Below: band gaps for 15 crystals that contain lead, as calculated with PBEsol in ABINIT 10.8.3. Structures used here came from an earlier relaxation with PBE. Mean atomic masses were taken from the formulas, not from the calculations.

| crystal | structure | mean atomic mass (u) | band gap (eV) |
|---|---|---|---|
| SrSnPb2 | P4/mmm | 155.2 | 0.00 |
| Pb2TeS | Pm | 143.5 | 0.49 |
| SrSn2Pb | P4/mmm | 133.1 | 0.00 |
| SnPb3Se4 | P4/mmm | 132.0 | 0.00 |
| HfPbSbN | P3m1 | 130.4 | 0.00 |
| SiGe4Pb3 | P3m1 | 117.5 | 0.00 |
| CsPbBr3 | cubic perovskite | 116.0 | 1.68 |
| ZrPbSbN | P3m1 | 108.5 | 0.00 |
| CsPbBr2Cl | P4/mmm | 107.1 | 1.71 |
| Si3Ge4Pb | Amm2 | 72.7 | 0.00 |
| PbSb2O6 | P-31m | 60.7 | 1.89 |
| Zr2SnPbO6 | P4/mmm | 60.4 | 1.99 |
| CaZr2PbO6 | P4/mmm | 52.6 | 2.77 |
| SrTi2PbO6 | P4mm | 48.7 | 1.80 |
| Si4GePbN8 | Pm | 36.0 | 1.41 |

Averaged over the 4 crystals that contain oxygen, the band gap was 2.11 eV, against 0.48 eV for the rest. In most cases, a crystal with a larger band gap showed a lower mean atomic mass. Against this tendency, the mean atomic mass of Pb2TeS (143.5 u) was higher than that of SiGe4Pb3 (117.5 u), even though Pb2TeS had the larger band gap (0.49 eV against 0.00 eV).